For 16 crystals of four elements, the mean nearest-neighbour distances were calculated with PBEsol using the unnamed code, and the values are given below. The mean atomic mass is included for reference and follows from the formula rather than from the calculations.

| crystal | mean atomic mass (u) | mean nearest-neighbour distance (Å) |
|---|---|---|
| Cs2Ca2AsP (P4mm) | 75 | 3.14 |
| Sc2Hf2Cu3Ag (I4mm) | 93 | 2.78 |
| Mg2CdWTe6 (Pmmn) | 111 | 2.76 |
| AlGa3In2Sb6 (P3m1) | 100 | 2.68 |
| Na4Mg4SbP3 (Cm) | 34 | 2.67 |
| VPdSiGe (Pm) | 65 | 2.47 |
| NiPt5SiGe3 (Amm2) | 128 | 2.47 |
| LaYO2F2 (R3m) | 50 | 2.33 |
| Ta2Si6Ge7C (P3m1) | 66 | 2.31 |
| Ba2CaTeO6 (Fm-3m) | 54 | 2.17 |
| Sr2RuPbO6 (P4/mmm) | 58 | 2.16 |
| YSc3GaN5 (I4mm) | 36 | 2.15 |
| Pr2TiZnO6 (Fm-3m) | 49 | 2.08 |
| KLi3PbO4 (P-1) | 37 | 2.04 |
| In2CdSiO6 (R-3) | 47 | 1.91 |
| YAl2GaO6 (R32) | 31 | 1.90 |

The mean nearest-neighbour distance ranges from 1.90 Å for YAl2GaO6 to 3.14 Å for Cs2Ca2AsP. Where the mean atomic mass is higher, the mean nearest-neighbour distance is mostly larger too.

An exception is found in Sr2RuPbO6 and Na4Mg4SbP3: the mean atomic mass of Sr2RuPbO6 is higher (58 u against 34 u), yet its mean nearest-neighbour distance is smaller (2.16 Å against 2.67 Å). NiPt5SiGe3 and Cs2Ca2AsP also depart from the tendency. Although a higher mean atomic mass is obtained for NiPt5SiGe3 (128 u, compared with 75 u for Cs2Ca2AsP), its mean nearest-neighbour distance of 2.47 Å is smaller than the 3.14 Å found for Cs2Ca2AsP.